## Crystals that contain indium: band gaps

Listed here are 15 crystals that contain indium together with their band gaps. The values come from LDA calculations run in CP2K 2026.2. All geometries had been relaxed with HSE06 prior to the calculations reported here. The column for mean atomic mass needs no calculation, since the formula determines it.

| crystal | structure | mean atomic mass (u) | band gap (eV) |
|---|---|---|---|
| La2InFeO6 | R-3 | 54.45 | 0.51 |
| Y3Sc2InN6 | C2/m | 46.29 | 0.55 |
| Ga2In3P5 | I-4m2 | 63.88 | 0.61 |
| Ga4InP5 | R3m | 54.86 | 0.85 |
| AlInCu2O4 | P2/m | 41.61 | 0.97 |
| Al2GaInCu4O8 | C2/m | 38.79 | 1.13 |
| ScInO3 | Pmn2_1 | 41.55 | 2.27 |
| Na2InH4IO4 | P4/nmm | 29.64 | 3.01 |
| Na2InH4O4F | P4/nmm | 20.65 | 3.05 |
| InBiO3 | R3c | 74.36 | 3.06 |
| Na2InH4BrO4 | P4/nmm | 25.73 | 3.22 |
| Na2InH4ClO4 | P4/nmm | 22.02 | 3.23 |
| La2AlInO6 | R-3 | 51.56 | 4.07 |
| La2ScInO6 | C2/m | 53.36 | 4.08 |
| La2ScInO6 | R-3 | 53.36 | 4.38 |

In this table, the mean atomic mass and the band gap show no clear relation to each other. Among these crystals, La2ScInO6 (R-3) has the largest band gap (4.38 eV) and La2InFeO6 the smallest (0.51 eV).